### Gap between filled and empty levels and maximum atomic spin moment of point defects in crystals that contain oxygen

The table lists 8 point defects in crystals that contain oxygen with their gap between filled and empty levels and maximum atomic spin moment. We calculate all values with HSE06@PBE in GPAW. We take the structures as relaxed with rev-vdW-DF2.

| crystal | crystal structure | defect | gap between filled and empty levels (eV) | max. spin moment of an atom (μB) |
|---|---|---|---|---|
| WMoO6 | Amm2 | F interstitial, cell of 33 atoms | 1.18 | 0.333 |
| PbHClO | Pnma | Sb-doped, cell of 32 atoms | 1.45 | 0.305 |
| MoO3 | P2_1/m | 8.33% N | 1.71 | 0.277 |
| Bi2SeO5 | Aem2 | Ge-doped, cell of 32 atoms | 1.61 | 0.218 |
| BiIO | P4/nmm | Ge-doped, cell of 24 atoms | 0.99 | 0.202 |
| PbO | P4/nmm | Ga-doped, cell of 32 atoms | 0.95 | 0.179 |
| TlSbO2 | P4mm | 12.5% Zn, −2.25% biaxial strain in the (001) plane | 0.64 | 0.168 |
| PbC2O4 | P-1 | N-doped, cell of 28 atoms | 2.09 | 0.157 |

At the top of the gap between filled and empty levels scale stands N-doped PbC2O4, with 2.09 eV. At the bottom stands TlSbO2 with 12.5% Zn, with 0.64 eV. We find no clear link between the gap between filled and empty levels and the maximum atomic spin moment in these crystals.